**Table of effective hole mass and band gap for crystals that contain aluminium**

The effective hole mass and band gap listed here for 11 crystals that contain aluminium are calculated values (r2SCAN+D3(BJ), VASP). Mean atomic masses come from the chemical formulas, not from the calculations.

| crystal | structure | hole mass (mₑ) | mean atomic mass (u) | band gap (eV) |
|---|---|---|---|---|
| Al2GaTl3TeSe5 | Cm | 0.258 | 104.94 | 0.98 |
| Al3In2Sb5 | R3m | 0.152 | 91.94 | 1.09 |
| Al4Ga2In2Te3Se5 | Pm | 0.367 | 78.42 | 1.24 |
| AlSbAs2 | Pmn2_1 | 0.433 | 74.65 | 0.86 |
| Al2Ga6Te3Se3S2 | Pm | 0.379 | 72.26 | 1.23 |
| AlAuS2 | I-42d | 0.771 | 72.02 | 1.33 |
| AlIn7S8 | Cm | 0.404 | 67.95 | 1.49 |
| GaAlAs2 | Cm | 0.244 | 61.64 | 1.50 |
| AlSe | P6_3/mmc | 0.495 | 52.98 | 1.45 |
| Al4Se3S | Cm | 0.553 | 47.11 | 1.57 |
| AlB3P2N2 | P2_1/m | 0.445 | 18.67 | 1.26 |

Al4Se3S has the largest band gap in the table (1.57 eV), and AlSbAs2 has the smallest band gap (0.86 eV). In this table, a higher mean atomic mass usually comes with a smaller band gap.

An exception: AlIn7S8 has a higher mean atomic mass than AlB3P2N2 (67.95 u against 18.67 u), yet its band gap is larger (1.49 eV against 1.26 eV). The 4 crystals that contain sulfur have a mean band gap of 1.41 eV, the others one of 1.20 eV.